The table lists the density, band gap and mean nearest-neighbour distance of 9 crystals with the zinc-blende structure, as calculated with OFR2 in VASP.

```
crystal,density (g/cm³),band gap (eV),mean nearest-neighbour distance (Å)
BeTe,5.073,2.144,2.4398
SiC,3.194,1.401,1.8918
InSb,5.714,0.000,2.8159
CdTe,5.821,0.954,2.8120
AlP,2.361,1.675,2.3657
SiGe,3.960,0.665,2.3937
MgTe,3.836,2.812,2.7744
BiTe,6.233,0.000,3.0765
CdSe,5.635,0.750,2.6360
```

With 3.0765 Å, the mean nearest-neighbour distance of BiTe is the largest in the table. That of SiC, 1.8918 Å, is the smallest. A general tendency is observed for the mean nearest-neighbour distance and the density to rise together. The tendency is not followed by MgTe and BeTe. Although the mean nearest-neighbour distance of MgTe is larger (2.7744 Å against 2.4398 Å), its density is lower than that of BeTe (3.836 g/cm³ against 5.073 g/cm³). Although the mean nearest-neighbour distance is almost equal for InSb (2.8159 Å) and MgTe (2.7744 Å), the density differs markedly, being 5.714 g/cm³ and 3.836 g/cm³ respectively.